The table lists work function and surface energy for 14 films with (100) faces. All values were calculated with PBEsol in the unnamed plane-wave code.

| crystal | crystal structure | film | work function (eV) | surface energy (J/m²) |
|---|---|---|---|---|
| Li2InSbSe4(100) | I-4m2 | 13.9 Å | 4.8 | 0.272 |
| Ca2CuCl2O2(100) | I4/mmm | 7.6 Å | 5.1 | 0.774 |
| BaPtSi3(100) | I4mm | 11.0 Å | 3.6 | 0.984 |
| Gd2CuO4(100) | I4/mmm | 7.7 Å | 4.7 | 1.257 |
| YPd2Ge2(100) | I4/mmm | 8.4 Å | 4.3 | 1.466 |
| ThOsSi3(100) | I4mm | 6.3 Å | 4.2 | 1.726 |
| ThPt2B2C(100) | I4/mmm | 3.8 Å | 4.5 | 2.047 |
| Al4CoNiRu2(100) | I4/mmm | 6.2 Å | 4.9 | 2.312 |
| Fe3Ni2Pt(100) | Pmma | 5.5 Å | 4.9 | 2.660 |
| Nb8Sn(100) | I4/mmm | 9.8 Å | 3.9 | 2.749 |
| Ni2PtRu3(100) | Pmma | 5.6 Å | 5.0 | 2.795 |
| Ta6Nb(100) | C2/m | 15.4 Å | 4.1 | 2.821 |
| Hf2TiN3(100) | P2_1/m | 16.2 Å | 4.0 | 2.888 |
| RuB2(100) | Pmmn | 14.3 Å | 5.1 | 2.900 |

Consider Hf2TiN3(100) and RuB2(100). Their surface energy is almost equal, at 2.888 J/m² and 2.900 J/m². Their work function is not, at 4.0 eV and 5.1 eV. Knowing the surface energy of a crystal here says little about its work function. For the 3 crystals that contain ruthenium, the mean work function is 5.0 eV. For the rest it is 4.4 eV.